Here we consider 12 crystals that contain nickel and report their density of states near the Fermi level and formation energy, which were calculated at the r2SCAN level with GPAW 26.7.0.

```
crystal             DOS within 0.2 eV of the Fermi level (states/eV per atom)  formation energy (eV/atom)
Ni4Ir5 (I4/mmm)                                                           1.0                      0.0736
Zr6NiSn2 (P-62m)                                                          0.9                     -0.4955
Ti2NiPd3Ge3 (Amm2)                                                        0.9                     -0.4924
NiAs (zinc blende)                                                        0.8                      0.0354
InNi4Bi (P-6m2)                                                           0.7                      0.1282
NiS (NiAs type)                                                           0.7                     -0.3599
NiAg2 (Immm)                                                              0.6                      0.2676
InNi2Cu (F-43m)                                                           0.6                      0.0069
Ni3Cu3Sn2 (Pm)                                                            0.5                     -0.0423
TiNiGe2 (Pmn2_1)                                                          0.4                     -0.3039
Al5Ni (C2/m)                                                              0.4                     -0.1489
YNiC2 (Amm2)                                                              0.3                     -0.4988
```

Knowing the formation energy of a crystal in this set says little about its density of states near the Fermi level. A similar formation energy does not guarantee a similar density of states near the Fermi level. For Zr6NiSn2 and YNiC2, the formation energies are -0.4955 eV/atom and -0.4988 eV/atom, while the densities of states near the Fermi level are 0.9 states/eV per atom and 0.3 states/eV per atom.